Substitution energy, maximum gap near the Fermi level and maximum atomic spin moment of point defects in crystals that contain sodium

The table below lists the substitution energy, maximum gap near the Fermi level and maximum atomic spin moment of 12 point defects in crystals that contain sodium. I calculated all values with PBEsol in the unnamed plane-wave code.

```
crystal    crystal structure                      defect  substitution energy (eV)  max. gap near the Fermi level (eV)  max. spin moment of an atom (μB)
Na2MoO4               spinel  Nb-doped, cell of 56 atoms                       1.1                                4.26                              0.18
NaTi2BiO6                 R3  Sb-doped, cell of 40 atoms                       6.4                                2.18                              0.09
NaNO3                   R-3c  Ge-doped, cell of 30 atoms                       0.2                                3.05                              0.17
NaCrS2                  R-3m  Br-doped, cell of 28 atoms                       0.8                                0.78                              2.82
K2NaAlF6               Fm-3m  Hg-doped, cell of 40 atoms                      11.1                                4.31                              0.31
KNa2AsO4               I-42m  Si-doped, cell of 32 atoms                      −1.8                                3.44                              0.18
PaNa3F8               I4/mmm  Ba-doped, cell of 24 atoms                      −1.4                                5.00                              0.45
Na3VO4                 I-42m  Ti-doped, cell of 32 atoms                       1.6                                3.79                              0.19
NaLiAsPN4                I-4   O-doped, cell of 32 atoms                      −1.7                                2.13                              0.11
Na4SeSO8                F222  Cl-doped, cell of 28 atoms                       1.6                                2.76                              0.22
NaLi4F5               I4/mmm  Zn-doped, cell of 50 atoms                       5.0                                5.05                              0.17
Na2SO4                  Fddd   N-doped, cell of 28 atoms                       5.0                                3.67                              0.41
```

Of all entries, Br-doped NaCrS2 has the largest maximum atomic spin moment, at 2.82 μB, and Sb-doped NaTi2BiO6 the smallest, at 0.09 μB. In this table, maximum gap near the Fermi level and maximum atomic spin moment are not related in any clear way. For the defect energies, the defects are neutral and any atom added or removed is exchanged with its pure element.